Computed formation energy and mean nearest-neighbour distance of crystals that contain zinc

Listed here are 17 crystals that contain zinc with their formation energy and mean nearest-neighbour distance. These are calculated values, obtained with MACE-MPA-0 in MACE, not measurements. The mean atomic mass is given from the formula of each crystal. No calculation of the structure enters it.

| crystal | structure | mean atomic mass (u) | formation energy (eV/atom) | mean nearest-neighbour distance (Å) |
|---|---|---|---|---|
| MgZnH4Se2O10 | P-1 | 22.9 | -1.32 | 1.4899 |
| Mg3ZnO4 | I4/mmm | 25.3 | -2.49 | 2.1227 |
| ZnAl2O4 | I4/mmm | 26.2 | -1.56 | 1.7975 |
| Mg7Zn | P-6m2 | 29.4 | 0.00 | 3.0961 |
| MgZnO2 | Pmmn | 30.4 | -2.13 | 2.1289 |
| Mg3Zn5O8 | Pm | 33.0 | -2.00 | 1.9688 |
| Mg2Zn | C2/c | 38.0 | -0.02 | 2.9136 |
| TiZn2SnO6 | R3 | 39.3 | -2.07 | 1.9784 |
| ZnCu3O4 | Cmmm | 40.0 | -0.75 | 2.0180 |
| Zn2Cu3O5 | R-3m | 40.1 | -0.86 | 2.1370 |
| ZnAlGaS4 | I-4 | 41.5 | -0.89 | 2.2993 |
| ZnMoN2 | P6_3/mmc | 47.3 | -0.15 | 2.1582 |
| Cu2ZnSnS4 | I-4 | 54.9 | -0.46 | 2.3422 |
| Zn2BeTeS2 | Imm2 | 55.2 | -0.65 | 2.3248 |
| ZnCdSeS | Pmm2 | 72.2 | -0.69 | 2.4659 |
| LiZn4Bi2P | P4/mmm | 89.7 | 0.01 | 2.6468 |
| ZnCu2SiTe4 | Aem2 | 91.4 | -0.14 | 2.5761 |

Among these crystals the formation energy is highest for LiZn4Bi2P and lowest for Mg3ZnO4, with values of 0.01 eV/atom and -2.49 eV/atom. As a rule, crystals with a larger mean nearest-neighbour distance also have a higher formation energy, though the tendency is not strict. Mg3ZnO4 and MgZnH4Se2O10 show an exception. The mean nearest-neighbour distance is larger for Mg3ZnO4 (2.1227 Å, against 1.4899 Å for MgZnH4Se2O10), yet the formation energy of Mg3ZnO4 is lower: -2.49 eV/atom against -1.32 eV/atom. Comparing MgZnO2 with ZnAl2O4 gives one more exception: MgZnO2 has a larger mean nearest-neighbour distance, 2.1289 Å against 1.7975 Å, yet a lower formation energy, -2.13 eV/atom against -1.56 eV/atom. Of the crystals listed, 8 contain oxygen. Their mean formation energy is -1.65 eV/atom, while that of the others is -0.33 eV/atom.